Results for crystals that contain germanium: volume per atom and density

In the table I have put together the volume per atom and density of 10 crystals that contain germanium. I calculated every value myself in SevenNet at the SevenNet-0 level.

| crystal | volume per atom (Å³) | density (g/cm³) |
|---|---|---|
| Ge2Sb2Te3S2 (Cm) | 31.535 | 4.890 |
| SiGe2Pb (P3m1) | 27.686 | 5.706 |
| Ti2GeSnO8 (P3) | 23.794 | 2.414 |
| SiGe3 (P3m1) | 22.735 | 4.491 |
| Si5GeP8 (Pm) | 21.250 | 2.572 |
| GeSnO4 (C2/m) | 21.138 | 3.343 |
| SiGeO4 (C2) | 16.397 | 2.780 |
| Si3GeO8 (P-4) | 15.847 | 2.488 |
| Ni2Pt2Si3Ge (Pm) | 14.124 | 9.765 |
| CrWSi2Ge2 (Amm2) | 13.832 | 8.749 |

The volume per atom and the density do not seem to be related in any clear way here. The mean atomic mass divided by the volume per atom gives the density. If the mass is in u and the volume in Å³, the result times 1.6605 is the density in g/cm³. I found the largest volume per atom for Ge2Sb2Te3S2, at 31.535 Å³, while the smallest belongs to CrWSi2Ge2, at 13.832 Å³.